The table lists the maximum gap near the Fermi level, distance to the site's neighbours and change in volume per atom of 9 point defects in crystals that contain silicon. All values were calculated with r2SCAN in the unnamed code.

| crystal | crystal structure | defect | max. gap near the Fermi level (eV) | mean distance to neighbours (Å) | change in volume (%) |
|---|---|---|---|---|---|
| MgSiO3 | C2/c | 12.5% Sb | 2.630 | 1.98 | 4.26 |
| SiO2 | P4_12_12 | 12.5% Au | 2.805 | 1.94 | 2.38 |
| SrSiO3 | C2/c | Ga-doped, cell of 30 atoms | 4.904 | 1.83 | 1.90 |
| Si3SnO8 | Immm | 8.33% Ga | 4.409 | 1.95 | 1.78 |
| SiGe | R-3m | Sb-doped, cell of 28 atoms | 0.646 | 2.60 | 1.54 |
| Mg2Si2AsP3 | C2 | 6.67% S | 1.594 | 2.46 | −0.14 |
| Si2GeSn | R3m | P-doped, cell of 28 atoms | 0.341 | 2.52 | −0.37 |
| Si | diamond | 1.85% P | 0.689 | 2.36 | −0.41 |
| Ag2HgSiTe2Se2 | C2 | Au-doped, cell of 32 atoms | 0.391 | 2.73 | −1.08 |

The largest change in volume per atom belongs to MgSiO3 with 12.5% Sb, with 4.26 %. The smallest change in volume per atom belongs to Au-doped Ag2HgSiTe2Se2, with −1.08 %. Crystals with a larger change in volume per atom mostly have a smaller distance to the site's neighbours. This is a trend, not a strict rule.

An exception is Sb-doped SiGe. Its change in volume per atom is larger than that of Si with 1.85% P, at 1.54 % against −0.41 %. Its distance to the site's neighbours is larger, though, at 2.60 Å against 2.36 Å. We split the table into two groups. The 4 crystals that contain oxygen have a mean change in volume per atom of 2.58 %. The others average −0.09 %.